Calculated with PBEsol in CP2K 2026.2: ionisation energy, electron affinity and minimum direct gap for 6 films that contain aluminium. The input structures are LDA relaxed structures.

| crystal | crystal structure | film | ionisation energy (eV) | electron affinity (eV) | minimum direct gap (eV) |
|---|---|---|---|---|---|
| Al3Sb2As(010) | Imm2 | 12.7 Å | 4.8 | 4.29 | 0.948 |
| YScAlN3(11-20) | P3m1 | 4.7 Å | 3.4 | 2.86 | 0.623 |
| Al3GaAsP3(11-20) | R3m | 9.7 Å | 5.5 | 4.66 | 1.138 |
| Al2Ga2As3P(11-20) | R3m | 9.8 Å | 5.1 | 4.42 | 1.155 |
| Al3As2P(100) | I-4m2 | 3.9 Å | 5.9 | 3.94 | 2.091 |
| AlGa4P5(11-20) | R3m | 7.6 Å | 5.5 | 4.39 | 1.545 |

Ionisation energy spans from 3.4 eV for YScAlN3(11-20) to 5.9 eV for Al3As2P(100). On the whole, ionisation energy follows minimum direct gap: the larger the minimum direct gap, the higher the ionisation energy, with exceptions. Compare Al2Ga2As3P(11-20) and Al3GaAsP3(11-20). Al2Ga2As3P(11-20) has a larger minimum direct gap (1.155 eV vs 1.138 eV), but its ionisation energy is lower: 5.1 eV vs 5.5 eV.